## Table: band gaps for crystals that contain zinc

For this entry we calculated the band gaps of 12 crystals that contain zinc, using LDA as implemented in CP2K 2026.2. The crystal structures were relaxed beforehand with PBEsol, not with the method used for these values. Keep in mind that the mean atomic mass is fixed by the formula and is not an output of the calculations.

| crystal | structure | mean atomic mass (u) | band gap (eV) |
|---|---|---|---|
| Zn5Te3S2 | R3m | 77.38 | 0.20 |
| ZnCu6Ge | P-6m2 | 64.91 | 0.00 |
| Zr3ZnCu2 | Fd-3m | 77.69 | 0.00 |
| Mg2ZnO3 | Immm | 27.00 | 2.67 |
| NaLaZn4P4 | P2/m | 54.73 | 0.27 |
| Zn2SnS3 | P3m1 | 57.61 | 0.29 |
| ZnN2O6 | Pa-3 | 21.04 | 3.32 |
| ZnGeN2 | P2_1/c | 41.51 | 1.75 |
| MgZn3O4 | R3m | 35.56 | 0.97 |
| MgZnCdS3 | P3m1 | 49.71 | 0.49 |
| ZnCd2HgS4 | Cm | 77.38 | 0.21 |
| Sc3Zn2AlO8 | R-3m | 30.04 | 3.18 |

The mean band gap is 2.54 eV among the 4 crystals that contain oxygen and 0.40 eV among the rest. The mean atomic mass and the band gap mostly move in opposite directions here, with a few crystals out of step. An exception to watch for is Zn5Te3S2. Its mean atomic mass of 77.38 u is above the 64.91 u of ZnCu6Ge, and still its band gap (0.20 eV) is larger than that of ZnCu6Ge (0.00 eV).